Each of the 9 crystals that contain silver in the table has been treated with PBE+D3 in CP2K 2026.2, and the formation energy, density, volume per atom and density of states near the Fermi level given there are the results of these calculations.

| crystal | structure | formation energy (eV/atom) | density (g/cm³) | volume per atom (Å³) | DOS within 0.2 eV of the Fermi level (states/eV per atom) |
|---|---|---|---|---|---|
| Ag2TeSe | R-3m | -0.039 | 7.898 | 22.2 | 0.495 |
| InAg | CsCl type | 0.021 | 8.815 | 21.0 | 0.386 |
| Ag2SeS | R-3m | -0.052 | 7.129 | 19.0 | 0.518 |
| InCuAg2 | Pmn2_1 | -0.091 | 9.585 | 17.1 | 0.296 |
| CuAg2Sb | Pmn2_1 | 0.035 | 9.191 | 18.1 | 0.246 |
| AlAgTe2 | Amm2 | -0.131 | 6.002 | 27.0 | 0.241 |
| LaGa3Ag | I-4m2 | -0.577 | 7.415 | 20.4 | 0.255 |
| CuAg5Sn2 | Pm | -0.002 | 9.625 | 18.1 | 0.263 |
| CuAg2Sn | Pmn2_1 | -0.021 | 9.355 | 17.7 | 0.266 |

Crystals with a higher density tend to have a smaller volume per atom. Counter to this trend, the density of Ag2TeSe (7.898 g/cm³) is higher than that of Ag2SeS (7.129 g/cm³), and yet the volume per atom of Ag2TeSe (22.2 Å³) is larger than that of Ag2SeS (19.0 Å³). A larger volume per atom would by itself make Ag2TeSe less dense than Ag2SeS. The mean atomic mass, however, is 105.58 u for Ag2TeSe and only 81.69 u for Ag2SeS, and because density is mass over volume per atom, the heavier atoms give Ag2TeSe the higher density. Of the crystals listed, AlAgTe2 has the largest volume per atom, at 27.0 Å³, and InCuAg2 the smallest, at 17.1 Å³.